This entry lists 20 antimony vacancies together with their outward shift of the neighbours, defect formation energy and maximum shift of a host atom, which I obtained from PBE+D3(BJ) calculations in VASP 6.6.1.

| crystal | crystal structure | defect | mean outward shift of neighbours (Å) | defect formation energy (eV) | max. shift of a host atom (Å) |
|---|---|---|---|---|---|
| Sb2S3 | C2/m | Sb vacancy (5-fold site), cell of 29 atoms | 0.067 | 1.8 | 0.893 |
| SbOF | Pnma | Sb vacancy, cell of 23 atoms | 0.273 | 5.6 | 1.027 |
| SbSeBr | Pnma | Sb vacancy, cell of 23 atoms | −0.323 | 2.4 | 1.941 |
| Sb4Te5Se | C2/m | Sb vacancy (next to 2 Se and 4 Te), cell of 29 atoms | −0.027 | 1.7 | 0.319 |
| BiSb5Te5S4 | Cm | Sb vacancy (site 3 of 5), cell of 29 atoms | −0.062 | 1.7 | 0.533 |
| Sb4Te3Se3 | C2/m | Sb vacancy (next to 2 Se and 4 Te), cell of 29 atoms | 0.004 | 1.5 | 0.363 |
| InSbTe2Se | R3m | Sb vacancy (site 1 of 2), cell of 29 atoms | −0.042 | 2.0 | 0.409 |
| BiSbTe2Se | R3m | Sb vacancy (next to 3 Se and 3 Te), cell of 29 atoms | 0.049 | 1.9 | 0.178 |
| Sb4Te5S | P1 | Sb vacancy (site 2 of 4), cell of 29 atoms | −0.091 | 1.6 | 0.202 |
| Bi2SbTe3 | P3m1 | Sb vacancy (6-fold site), cell of 35 atoms | −0.022 | 1.7 | 0.144 |
| BiSb3Te4S2 | R3m | Sb vacancy (site 2 of 3), cell of 29 atoms | −0.137 | 1.9 | 0.226 |
| BiSb3Te6 | R3m | Sb vacancy (site 2 of 3), cell of 29 atoms | −0.063 | 1.7 | 0.149 |
| Sb2AsS2 | C2/m | Sb vacancy (5-fold site), cell of 29 atoms | 0.093 | 2.5 | 0.326 |
| Cd2Sb2Te5 | P-3m1 | Sb vacancy, cell of 35 atoms | −0.087 | 1.7 | 0.327 |
| Sb2Te2Se | R-3m | Sb vacancy, cell of 34 atoms | −0.017 | 1.9 | 0.097 |
| Sb2Te2S | P3m1 | Sb vacancy (site 5 of 6), cell of 44 atoms | 0.135 | 1.9 | 0.298 |
| Sb4Se3SI4 | Pm | Sb vacancy (site 2 of 4), cell of 23 atoms | −0.469 | 2.6 | 2.040 |
| BiSbS3 | Cm | Sb vacancy (5-fold site), cell of 29 atoms | 0.108 | 1.7 | 0.740 |
| SbPO4 | P2_1/m | Sb vacancy, cell of 23 atoms | 0.369 | 7.4 | 1.019 |
| Sb2Te3 | R-3m | Sb vacancy, +2% biaxial strain in the (0001) plane, cell of 34 atoms | 0.002 | 1.4 | 0.147 |

Of all entries, the Sb vacancy in SbPO4 comes out with the largest outward shift of the neighbours (0.369 Å), while the Sb vacancy in Sb4Se3SI4 has the smallest (−0.469 Å). Knowing the defect formation energy of a crystal in this table tells me little about its outward shift of the neighbours. Mean outward shift of the neighbours: −0.118 Å over the 7 crystals that contain selenium, 0.045 Å over the rest. All defects here are neutral. Their energies refer to exchanging atoms with the pure elements.